We calculated the effective electron mass, minimum direct gap and effective hole mass of 7 crystals that contain antimony with LDA (VWN), using FLEUR MaX-R8.1, and list them in the following table. Lattice parameters and atomic positions were fixed at the values from an r2SCAN relaxation. The listed mean atomic mass derives from composition alone, not from the calculations.

```
crystal,mean atomic mass (u),electron mass (mₑ),minimum direct gap (eV),hole mass (mₑ)
LuSbO3 (R-3),69,0.66,3.21,5.652
Tl3SbBr6 (Fm-3m),121,0.16,0.79,0.083
B3Sb2As (P3m1),58,0.31,0.99,0.217
Li3Sb (Fm-3m),36,0.37,2.29,0.283
TaFeSb (half-Heusler),120,0.34,1.49,0.936
NbFeSb (half-Heusler),90,0.31,1.18,0.941
Rb2AgSbCl6 (Fm-3m),61,0.34,2.22,0.377
```

Values of effective electron mass range from 0.16 mₑ for Tl3SbBr6 to 0.66 mₑ for LuSbO3. The minimum direct gap is usually larger where the effective electron mass is larger.